**Computed effective hole mass, band gap and effective electron mass for a set of crystals that contain indium**

The table below collects the effective hole mass, band gap and effective electron mass for 13 crystals that contain indium. Every value comes from a PBEsol calculation carried out in PySCF.

| crystal | hole mass (mₑ) | band gap (eV) | electron mass (mₑ) |
|---|---|---|---|
| YAlInN3 (P3m1) | 0.69 | 1.5 | 0.4 |
| AlInP2 (P3m1) | 0.29 | 1.4 | 0.4 |
| Al3InAs2P2 (P-4m2) | 0.25 | 1.2 | 0.3 |
| InBN2 (P3m1) | 0.38 | 0.9 | 0.2 |
| AlInS3 (R32) | 0.66 | 1.4 | 0.1 |
| Al2In2SeS5 (C2) | 0.72 | 1.1 | 0.1 |
| AlInHgSe4 (I-4) | 0.22 | 0.9 | 0.1 |
| AlIn3P4 (P-43m) | 0.22 | 1.2 | 0.1 |
| Al2In2Se3S3 (C2) | 0.59 | 0.7 | 0.1 |
| Al3InSb2As2 (P-4m2) | 0.14 | 0.8 | 0.1 |
| Al2InSbAs2 (I-4m2) | 0.13 | 0.6 | 0.1 |
| Al2InSbAs2 (Imm2) | 0.12 | 0.5 | 0.1 |
| AlInAs2 (P-4m2) | 0.11 | 0.6 | 0.1 |

Across the table, crystals with a larger effective hole mass tend to have a larger band gap as well, although the trend is not strict. Set against AlIn3P4, Al2In2Se3S3 breaks the pattern: with 0.59 mₑ its effective hole mass is larger than the 0.22 mₑ of AlIn3P4, but with 0.7 eV its band gap is smaller than the 1.2 eV of AlIn3P4. The crystals Al2In2SeS5 and AlInP2 likewise depart from the tendency. Although Al2In2SeS5 has the larger effective hole mass of the two, 0.72 mₑ against 0.29 mₑ for AlInP2, it shows the smaller band gap, 1.1 eV against 1.4 eV. The mean band gap is 0.6 eV among the 3 crystals that contain antimony and 1.1 eV among the rest.